For 14 crystals of space group P3m1, the table gives minimum direct gaps. The values come from PBE calculations run in ABINIT. Before these calculations, all structures had been relaxed with PBEsol. The mean atomic mass is not a calculated result. It follows from the formula.

| crystal | mean atomic mass (u) | minimum direct gap (eV) |
|---|---|---|
| Al5GaN6 | 24.06 | 3.5 |
| Al6AsP5 | 32.64 | 2.3 |
| ScBN2 | 20.95 | 2.0 |
| LiAg2BrCl2 | 62.25 | 1.8 |
| Mg2TeS | 52.07 | 1.6 |
| Ca2SbCl | 59.34 | 1.5 |
| Al3InN4 | 31.47 | 1.4 |
| AlGaBP3 | 33.41 | 1.1 |
| Mg2SbCl | 51.45 | 1.0 |
| ZnCdTe2 | 108.25 | 0.9 |
| AlIn2AsP2 | 65.58 | 0.7 |
| AlGa2Sb3 | 88.62 | 0.3 |
| SiGe3 | 61.49 | 0.3 |
| Cd5HgSe6 | 103.04 | 0.2 |

- The minimum direct gap is largest for Al5GaN6 and smallest for Cd5HgSe6, at 3.5 eV and 0.2 eV respectively.
- On the whole, mean atomic mass runs against minimum direct gap: where the minimum direct gap is larger, the mean atomic mass tends to be lower.
- The trend does not hold for LiAg2BrCl2 and AlGaBP3. Although the minimum direct gap of LiAg2BrCl2 is larger (1.8 eV versus 1.1 eV), its mean atomic mass is higher (62.25 u versus 33.41 u).
- Split by whether they contain nitrogen, the crystals differ in mean minimum direct gap: 2.3 eV for those 3, 1.1 eV for the others.